# Crystals that contain germanium and their calculated Young's modulus, maximum zone-centre phonon frequency without LO shift and volume per atom

Below are calculated values of the Young's modulus, maximum zone-centre phonon frequency without LO shift and volume per atom for 18 crystals that contain germanium, obtained with SevenNet-l3i5 in SevenNet.

\begin{tabular}{lrrr}
\hline
crystal & Young's modulus (GPa) & max. phonon at Γ, no LO shift (cm⁻¹) & volume per atom (Å³) \\
\hline
Si2GeSnC2 (P3m1) & 90 & 815 & 15.581 \\
Hf2SiGeO8 (I-4) & 238 & 813 & 10.220 \\
YNbGe2O8 (I-4) & 174 & 743 & 11.005 \\
La2MgGeO6 (P4/mmm) & 230 & 702 & 11.947 \\
ZnCr4GeC2 (P-6m2) & 136 & 617 & 11.118 \\
Sc2CoGeN4 (P-6m2) & 101 & 585 & 12.102 \\
Ge4Sn5C (R3m) & 49 & 436 & 26.654 \\
Si5GeSn2 (P3m1) & 76 & 401 & 24.518 \\
Mn2SiGe (P2\_1) & 170 & 397 & 12.445 \\
NiIr3Si3Ge (Pm) & 118 & 392 & 14.295 \\
CoNiSiGe (P2\_1/m) & 120 & 368 & 12.762 \\
MoSiGe (F222) & 167 & 324 & 14.646 \\
Ni4Si3Ge3 (P-6m2) & 66 & 321 & 13.914 \\
SrZrCo4Ge4 (C2/m) & 116 & 290 & 15.914 \\
Mn3Fe3Ge2 (R-3m) & 188 & 271 & 11.847 \\
MnCoMo2Ge2 (P3m1) & 102 & 237 & 13.773 \\
Ge6Se5S (P2/m) & 82 & 219 & 22.510 \\
VFeIrGe (F-43m) & 136 & 218 & 13.228 \\
\hline
\end{tabular}

Of all the crystals listed, Hf2SiGeO8 has the highest Young's modulus (238 GPa) and Ge4Sn5C the lowest (49 GPa). As a rule, though not in every case, the crystals with a larger volume per atom are those with a lower Young's modulus. MoSiGe and Sc2CoGeN4 go against this tendency: with a volume per atom of 14.646 Å³, MoSiGe exceeds Sc2CoGeN4 (12.102 Å³) in this respect, yet its Young's modulus, 167 GPa, is higher than that of Sc2CoGeN4, 101 GPa.